For 8 crystals of space group P4/mmm, the effective electron mass, mean nearest-neighbour distance and formation energy given here come from PBE calculations run in SIESTA 5.4.2.

```
crystal     electron mass (mₑ)  mean nearest-neighbour distance (Å)  formation energy (eV/atom)
KYSn2O6                   0.17                               2.2137                       -2.06
Ba3HfSn2O9                0.20                               2.2738                       -2.60
TiSnPb2O6                 0.30                               2.1593                       -1.89
LuAl2BiO6                 0.33                               2.0201                       -2.68
BaCaHf2O6                 0.48                               2.2478                       -3.40
Ba3Zr2HfO9                0.50                               2.2858                       -3.42
BaCaZr2O6                 0.50                               2.2639                       -3.32
Ba2HfTiO6                 0.66                               2.1943                       -3.35
```

- A larger effective electron mass generally goes with a lower formation energy across these crystals.
- BaCaZr2O6 and BaCaHf2O6 go against this tendency: BaCaZr2O6 has the larger effective electron mass (0.50 mₑ against 0.48 mₑ), yet its formation energy is higher (-3.32 eV/atom against -3.40 eV/atom).
- The effective electron mass ranges from 0.17 mₑ for KYSn2O6 to 0.66 mₑ for Ba2HfTiO6.